## Table of maximum atomic spin moment and maximum gap near the Fermi level for point defects in crystals that contain hafnium

The table below lists the maximum atomic spin moment and maximum gap near the Fermi level of 9 point defects in crystals that contain hafnium, which I calculated with r2SCAN+rVV10 in VASP. Before these calculations, I relaxed all structures with PBE.

| crystal | crystal structure | defect | max. spin moment of an atom (μB) | max. gap near the Fermi level (eV) |
|---|---|---|---|---|
| Hf3GeO8 | P-43m | Hf vacancy, cell of 23 atoms | 0.593 | 4.171 |
| Y2Hf2O7 | Fd-3m | In-doped, cell of 44 atoms | 0.120 | 3.701 |
| Li8HfO6 | R-3 | 16.7% N | 0.546 | 3.403 |
| HfO2 | P2_1/c | 12.5% Nb | 0.823 | 3.033 |
| ZrHfO4 | P-4m2 | Hf vacancy, cell of 23 atoms | 0.658 | 2.839 |
| ZrHfTi2O8 | Imm2 | Ta-doped, cell of 36 atoms | 0.279 | 2.684 |
| Hf2TiVO8 | Pm | In-doped, cell of 24 atoms | 0.838 | 2.272 |
| Hf2GeSnO8 | Cmm2 | Hf vacancy (site 2 of 2), cell of 23 atoms | 0.652 | 1.768 |
| Hf3Ge3N8 | R3 | C-doped, cell of 28 atoms | 0.436 | 1.401 |

The maximum gap near the Fermi level ranges from 1.401 eV for C-doped Hf3Ge3N8 to 4.171 eV for the Hf vacancy in Hf3GeO8. Within this set, the maximum atomic spin moment and the maximum gap near the Fermi level vary without any evident connection.